Below you'll find the substitution energy, change in volume per atom and distance to the site's neighbours of 6 point defects in crystals that contain scandium. Everything was calculated in the unnamed code at the PBE level.

\begin{tabular}{lrrrrr}
\hline
crystal & crystal structure & defect & substitution energy (eV) & change in volume (\%) & mean distance to neighbours (Å) \\
\hline
ScInO3 & R3c & Ce-doped, cell of 40 atoms & -4.11 & 1.4 & 2.35 \\
ScFeGe & P-62m & Mo-doped, cell of 27 atoms & 0.58 & 1.7 & 2.64 \\
Sc6In2CN & Fm-3m & Cd-doped, cell of 40 atoms & 0.68 & 0.0 & 3.18 \\
Sc3GaO6 & R-3 & Zr-doped, cell of 40 atoms & 1.88 & 0.9 & 2.13 \\
YSc3AlN5 & R3m & C-doped, cell of 30 atoms & 3.88 & 0.7 & 2.35 \\
ScBiO3 & R3c & Mn-doped, cell of 30 atoms & 4.96 & -1.3 & 2.08 \\
\hline
\end{tabular}

- Change in volume per atom and substitution energy mostly pull in opposite directions in this table.
- One exception is Mo-doped ScFeGe against Ce-doped ScInO3: Mo-doped ScFeGe has the larger change in volume per atom (1.7 % versus 1.4 %), but its substitution energy is higher, 0.58 eV versus -4.11 eV.
- Of all the crystals listed, Mn-doped ScBiO3 comes out with the highest substitution energy, 4.96 eV, while Ce-doped ScInO3 has the lowest, -4.11 eV.